Calculated band gap, formation energy, density and mean nearest-neighbour distance of crystals of space group I4/m

The table covers 8 crystals of space group I4/m. Its columns give the band gap, formation energy, density and mean nearest-neighbour distance, as calculated with r2SCAN in VASP 6.6.1.

| crystal | band gap (eV) | formation energy (eV/atom) | density (g/cm³) | mean nearest-neighbour distance (Å) |
|---|---|---|---|---|
| Zr5Te4 | 0.0 | -0.97 | 7.011 | 2.9533 |
| Sr2NiWO6 | 2.2 | -2.66 | 6.949 | 2.0735 |
| Ni4W | 0.0 | -0.06 | 12.214 | 2.5097 |
| NbPb2BiO6 | 1.7 | -1.83 | 9.005 | 2.1514 |
| CsRb2ScF6 | 6.8 | -3.53 | 3.753 | 2.2727 |
| Co2NiPt12 | 0.0 | -0.08 | 19.009 | 2.7137 |
| Sr2ZrSnO6 | 4.8 | -3.09 | 5.854 | 2.1740 |
| Ca2TiRuO6 | 0.0 | -2.73 | 4.766 | 2.0433 |

Crystals with a higher density mostly have a higher formation energy as well. NbPb2BiO6 goes against this tendency when set beside Zr5Te4. Its density is higher (9.005 g/cm³ against 7.011 g/cm³). Its formation energy is lower (-1.83 eV/atom against -0.97 eV/atom). A similar density does not mean a similar formation energy. Zr5Te4 and Sr2NiWO6 have a density of 7.011 g/cm³ and 6.949 g/cm³, but a formation energy of -0.97 eV/atom and -2.66 eV/atom. The mean density is 12.724 g/cm³ for the 3 crystals that contain nickel. It is 6.078 g/cm³ for the rest. The lowest density is found for CsRb2ScF6, with 3.753 g/cm³. The highest is found for Co2NiPt12, with 19.009 g/cm³.